**Density of states near the Fermi level and maximum atomic spin moment computed for a set of point defects in crystals that contain silicon**

This table gives computed density of states near the Fermi level and maximum atomic spin moment for 6 point defects in crystals that contain silicon. The calculations used PW91 as implemented in SIESTA. Before computing these properties, we relaxed each structure with PBE.

| crystal | crystal structure | defect | DOS within 0.4 eV of the Fermi level (states/eV per atom) | max. spin moment of an atom (μB) |
|---|---|---|---|---|
| WSiGe | I4mm | Mn-doped, cell of 27 atoms | 0.2 | 1.5 |
| CoNiSi | half-Heusler | Ni-on-Co antisite, cell of 24 atoms | 1.2 | 1.4 |
| VFeCoSi | F-43m | Co-on-V antisite, cell of 32 atoms | 0.7 | 1.3 |
| RuSi | CsCl type | V-doped, cell of 32 atoms | 0.3 | 0.9 |
| Ni3Si | Cu3Au type | 8.33% Co | 0.6 | 0.5 |
| ScNi2Si2 | I4/mmm | 10% Co | 0.7 | 0.4 |

We find no clear trend between the maximum atomic spin moment and the density of states near the Fermi level. Averaged over the 3 crystals that contain nickel, the density of states near the Fermi level is 0.8 states/eV per atom. The other crystals give a mean of 0.4 states/eV per atom.